### Point defects in crystals that contain niobium: distance to the site's neighbours and change in volume per atom

Using UPET with PET-OMat-S, we calculated the distance to the site's neighbours and change in volume per atom for 20 point defects in crystals that contain niobium. The table shows what came out.

| crystal | crystal structure | defect | mean distance to neighbours (Å) | change in volume (%) |
|---|---|---|---|---|
| ZrNbO4 | P-4m2 | Ta-doped, cell of 24 atoms | 1.9371 | -0.583 |
| NaNbWO6 | R3 | Mo-doped, cell of 36 atoms | 1.9428 | 0.123 |
| YNbO4 | C2/c | 12.5% N | 1.9834 | 1.048 |
| Ba2ScNbO6 | Fm-3m | 14.3% Ti | 2.0162 | -0.530 |
| NbWSi2C4 | P3m1 | N-doped, cell of 32 atoms | 2.0219 | -0.588 |
| Nb3Ga3N8 | P-6 | In-doped, cell of 28 atoms | 2.1326 | 2.266 |
| YNbGe2O8 | I-4 | In-doped, cell of 24 atoms | 2.1600 | 6.142 |
| TiNbMo2N4 | P2/m | 25% W | 2.1691 | 0.076 |
| Nb2InC | P6_3/mmc | N-doped, cell of 32 atoms | 2.1956 | -0.190 |
| Nb2C | CdI2 type | 11.1% N | 2.2010 | -0.226 |
| TaNb2N3 | Cmcm | C-doped, cell of 24 atoms | 2.2159 | 0.235 |
| Nb4CN | P2_1/m | 6.25% Hf | 2.2435 | 0.755 |
| NbCrMo2N4 | P-6m2 | In-doped, cell of 32 atoms | 2.2992 | 4.942 |
| LiNbO3 | R-3 | Hg-doped, cell of 40 atoms | 2.3660 | 2.713 |
| NbFeP | half-Heusler | 25% Te | 2.5002 | 5.557 |
| Nb2Co7Mo4 | R3m | 25% Fe | 2.5835 | -2.108 |
| TiNbAl2Ru4 | R-3m | 25% Zn | 2.6766 | 0.086 |
| NbAs2 | I4/mmm | 11.1% Ti | 2.8139 | -0.271 |
| Nb2W | P-3m1 | Ta-doped, +1% biaxial strain in the (0001) plane, cell of 27 atoms | 2.8669 | 0.369 |
| Nb2AlC | P6_3/mmc | 12.5% Cd | 3.0469 | 1.123 |

Sorting by change in volume per atom leaves the distance to the site's neighbours without a clear pattern. Of the crystals in the table, In-doped YNbGe2O8 has the largest change in volume per atom, at 6.142 %, and Nb2Co7Mo4 with 25% Fe has the smallest change in volume per atom, at -2.108 %.